## Transverse speed of sound, estimated Vickers hardness, formation energy and mean nearest-neighbour distance: results for crystals that contain arsenic

Here are the calculated transverse speed of sound, estimated Vickers hardness, formation energy and mean nearest-neighbour distance of 12 crystals that contain arsenic. Method: PET-MAD-S 1.6, run in UPET. Not all of these crystals may be possible to make. Some are known only from calculations.

```
crystal       structure  transverse speed of sound (km/s)  estimated Vickers hardness (GPa)  formation energy (eV/atom)  mean nearest-neighbour distance (Å)
B5As2P3              C2                               6.0                             21.41                      -0.326                               1.9847
Al7AsP6             R3m                               4.3                              6.98                      -0.717                               2.3752
Al5As2P3             C2                               3.9                              6.71                      -0.684                               2.3913
Al4GaAs2P3         Imm2                               3.7                              6.70                      -0.643                               2.3878
Al4As3P              Cm                               3.5                              6.29                      -0.641                               2.4189
Al6As5P              Pm                               3.4                              6.18                      -0.632                               2.4314
AlGaIn3As2P3         Cm                               2.7                              5.18                      -0.448                               2.4420
Ga4Sb2AsP         P-42m                               2.6                              5.50                      -0.306                               2.4835
In5As2P3             Cm                               2.3                              4.15                      -0.374                               2.5734
Al2In3Sb3As2       Imm2                               2.3                              3.90                      -0.308                               2.6465
In4SbAsP2            Cm                               2.2                              3.79                      -0.304                               2.6001
In5Sb2As2P          R3m                               2.1                              3.53                      -0.290                               2.6629
```

B5As2P3 has the highest estimated Vickers hardness, at 21.41 GPa. In5Sb2As2P has the lowest estimated Vickers hardness, at 3.53 GPa. A higher transverse speed of sound tends to go with a higher estimated Vickers hardness. Compare AlGaIn3As2P3 and Ga4Sb2AsP. AlGaIn3As2P3 has a higher transverse speed of sound (2.7 km/s, against 2.6 km/s for Ga4Sb2AsP), but a lower estimated Vickers hardness (5.18 GPa, against 5.50 GPa). For the 5 crystals that contain indium, the estimated Vickers hardness averages 4.11 GPa. The remaining crystals average 8.54 GPa.